Calculated mean nearest-neighbour distance and maximum atomic spin moment of films that contain nickel

We calculated the mean nearest-neighbour distance and maximum atomic spin moment of 15 films that contain nickel with PBE. The calculations were run in VASP 6.6.1. The results are in the table.

```
crystal         crystal structure                     film  mean nearest-neighbour distance (Å)  max. spin moment of an atom (μB)
Fe2Co2Ni(001)                C2/m                   16.4 Å                               2.4612                               2.9
Fe2CoNi(110)                 Pmmm                    4.1 Å                               2.3577                               2.9
Ni2CuPt(110)                    –   8 Å, Cu at the surface                               2.5083                               0.7
FeNi2(110)                 I4/mmm                    8.9 Å                               2.4710                               3.0
MnNiTe2(10-10)              P-3m1                    7.0 Å                               2.6282                               3.7
TiNi2Si3(111)                   –  13 Å, Ti at the surface                               2.3405                               0.2
Ni3Pt2(100)                  C2/m                    3.7 Å                               2.5324                               0.9
NiAg(11-20)               WC type                    6.8 Å                               2.5010                               0.6
NiAg2Pd(110)                 Pmmm                    6.9 Å                               2.6553                               0.7
Fe2NiPt(110)                 Pmmm                    6.4 Å                               2.5192                               2.9
MnCoNi2(110)                 Pmmm                    6.2 Å                               2.4596                               3.7
FeNiPt(100)                  Imm2                    5.4 Å                               2.4971                               3.2
NiPd(001)                    Pmmn                   10.8 Å                               2.5340                               0.9
CoNiSi(110)          half-Heusler                    9.5 Å                               2.2961                               1.6
FeNi(110)                  P4/mmm                    7.1 Å                               2.4735                               3.0
```

In the table, the mean nearest-neighbour distance ranges from 2.2961 Å for CoNiSi(110) to 2.6553 Å for NiAg2Pd(110). So NiAg2Pd(110) has the largest mean nearest-neighbour distance and CoNiSi(110) the smallest mean nearest-neighbour distance. Looking at the maximum atomic spin moment and the mean nearest-neighbour distance together, we find no clear relation between them.